Crystals of space group P3m1 that contain sulfur: computed lattice parameter a and minimum optical phonon frequency

We look at 11 crystals of space group P3m1 that contain sulfur in this table. The lattice parameter a and minimum optical phonon frequency were calculated with r2SCAN, using the unnamed code.

| crystal | a (Å) | min. optical phonon at Γ (cm⁻¹) |
|---|---|---|
| Hg3Se2S | 4.3101 | 15.59 |
| Cd4Se3S | 4.2949 | 28.34 |
| Cd3Se2S | 4.2808 | 22.15 |
| Cd5HgSe3S3 | 4.2506 | 18.08 |
| Cd2SeS | 4.2494 | 37.74 |
| MgCd3Se2S2 | 4.2098 | 28.96 |
| Cd6SeS5 | 4.1923 | 23.67 |
| ZnCd2S3 | 4.0270 | 37.36 |
| MgZn3Se2S2 | 3.9477 | 45.84 |
| Zn3Se2S | 3.9356 | 34.75 |
| Be2CdHgS4 | 3.7580 | 32.03 |

The highest minimum optical phonon frequency belongs to MgZn3Se2S2 (45.84 cm⁻¹). The lowest minimum optical phonon frequency belongs to Hg3Se2S (15.59 cm⁻¹). In most cases a larger lattice parameter a goes with a lower minimum optical phonon frequency.

Cd2SeS and Be2CdHgS4 break the pattern. Cd2SeS has the larger lattice parameter a, at 4.2494 Å against 3.7580 Å. Its minimum optical phonon frequency, 37.74 cm⁻¹, is higher than the 32.03 cm⁻¹ of Be2CdHgS4. The 3 crystals that contain zinc have a mean minimum optical phonon frequency of 39.32 cm⁻¹. For the others the mean is 25.82 cm⁻¹.